## Calculated Debye temperature, formation energy and Young's modulus of crystals that contain scandium

The table below lists the Debye temperature, formation energy and Young's modulus of 19 crystals that contain scandium, all calculated with PET-OMat-S in UPET.

| crystal | structure | elastic Debye temperature (K) | formation energy (eV/atom) | Young's modulus (GPa) |
|---|---|---|---|---|
| ScCoH2 | Pmmm | 355 | -0.22 | 65 |
| ScHfCo2 | P4/mmm | 342 | -0.40 | 156 |
| Ba4Y2ScGaSe10 | Cm | 194 | -1.78 | 42 |
| ScSe | rock salt | 298 | -1.58 | 80 |
| YSc2N3 | I4/mmm | 742 | -1.85 | 319 |
| ScWC2 | P6_3/mmc | 602 | -0.47 | 384 |
| YSc3N | Pm-3m | 301 | -0.54 | 63 |
| Sc2Al3InN6 | P31m | 591 | -1.19 | 180 |
| Sc2AlInN4 | P2/m | 681 | -1.12 | 285 |
| ScAl5N6 | P3m1 | 791 | -1.45 | 237 |
| ScSb | rock salt | 273 | -0.93 | 82 |
| Sc7GaN8 | P2/m | 790 | -1.71 | 323 |
| Sc2AlGa3N6 | P2/m | 676 | -0.81 | 275 |
| YSc3In4N8 | P3m1 | 378 | -0.82 | 113 |
| ScCu | CsCl type | 341 | -0.27 | 96 |
| Sc2Se3 | Immm | 285 | -1.68 | 69 |
| ScVSi2 | Pmc2_1 | 594 | -0.53 | 203 |
| YScInN3 | Cm | 568 | -1.13 | 247 |
| ScTaRu2 | Heusler | 404 | -0.60 | 266 |

The formation energy is highest for ScCoH2, at -0.22 eV/atom, and lowest for YSc2N3, at -1.85 eV/atom. Across these entries, the formation energy does not follow the Debye temperature in any recognizable way. Similar Debye temperatures, 591 K for Sc2Al3InN6 and 594 K for ScVSi2, go here with distinctly different formation energies, -1.19 eV/atom and -0.53 eV/atom.